Crystals of space group P4/mmm: density and volume per atom

For 8 crystals of space group P4/mmm, the table gives the density and volume per atom, as calculated with PBE in VASP 6.6.1. Unlike the other columns, the mean atomic mass is not a result of the calculations but of the formula.

| crystal | density (g/cm³) | volume per atom (Å³) | mean atomic mass (u) |
|---|---|---|---|
| CaZrGe | 3.2 | 35.69 | 68 |
| Cd3Cl2 | 5.0 | 27.20 | 82 |
| BiAs4Se | 6.7 | 24.40 | 98 |
| W3Si2 | 11.1 | 18.16 | 122 |
| PtAs | 13.4 | 16.72 | 135 |
| Ti3Pd5 | 8.9 | 15.67 | 84 |
| Al6NiPt5 | 11.5 | 14.45 | 100 |
| PrIrH2 | 12.8 | 10.89 | 84 |

The largest volume per atom belongs to CaZrGe, at 35.69 Å³. The smallest belongs to PrIrH2, at 10.89 Å³. Crystals with a larger volume per atom mostly have a lower density.

This does not hold for PtAs and Al6NiPt5. The volume per atom of PtAs, 16.72 Å³, exceeds the 14.45 Å³ of Al6NiPt5, but the density of PtAs is higher: 13.4 g/cm³ against 11.5 g/cm³. PtAs is denser than Al6NiPt5 because its atoms are heavier on average (135 u against 100 u). This outweighs the larger volume per atom of PtAs.